Calculated transverse speed of sound, Grüneisen parameter, elastic constant C44 and linear thermal expansion coefficient at 300 K of crystals that contain silicon

Calculated values of transverse speed of sound, Grüneisen parameter, elastic constant C44 and linear thermal expansion coefficient at 300 K are given below for 17 crystals that contain silicon. All calculations were performed with PET-OMAD-S in UPET.

```
crystal,transverse speed of sound (km/s),Grüneisen parameter at 300 K,C44 (GPa),linear thermal expansion at 300 K (×10⁻⁶/K)
Si5Ge (I-4m2),4.11,0.4,61,2.47
Si3Sn (P3m1),3.16,0.4,30,2.83
SiSn7 (P-43m),1.80,0.6,22,5.24
SiGe7 (P-43m),2.86,0.6,51,5.41
HfSiO4 (I4_1/amd),3.92,0.7,109,2.66
SiSn3C4 (P-43m),3.75,0.8,114,3.67
ZnCu2SiSe4 (I-42m),2.32,0.9,41,7.51
SiC7 (P-43m),9.51,0.9,357,2.00
TiBeSi (P6_3/mmc),4.59,1.0,123,7.84
CaSi2 (P4_332),2.27,1.3,21,10.67
TiNiSi (half-Heusler),4.26,1.4,99,7.50
ZrPtSi (half-Heusler),2.51,1.5,67,6.42
MoSi2 (I4/mmm),5.00,1.7,160,7.33
TaSiGe (P4/nmm),3.04,1.7,102,8.18
CoSi (P2_13),4.18,1.8,123,8.82
ZrNiRuSi2 (I-4m2),3.47,1.8,92,8.52
SrPd2Si2 (I4/mmm),2.61,1.9,59,14.27
```

In general, the elastic constant C44 is higher where the transverse speed of sound is higher. An exception is seen for Si5Ge and TaSiGe: Si5Ge has the higher transverse speed of sound of the two (4.11 km/s against 3.04 km/s), yet its elastic constant C44 is lower (61 GPa against 102 GPa). Against the tendency as well, an elastic constant C44 of 30 GPa is computed for Si3Sn, which is lower than the 67 GPa of ZrPtSi, although the transverse speed of sound of Si3Sn (3.16 km/s) is higher than that of ZrPtSi (2.51 km/s). Of the listed crystals, SiC7 has the highest elastic constant C44, at 357 GPa, and CaSi2 the lowest, at 21 GPa.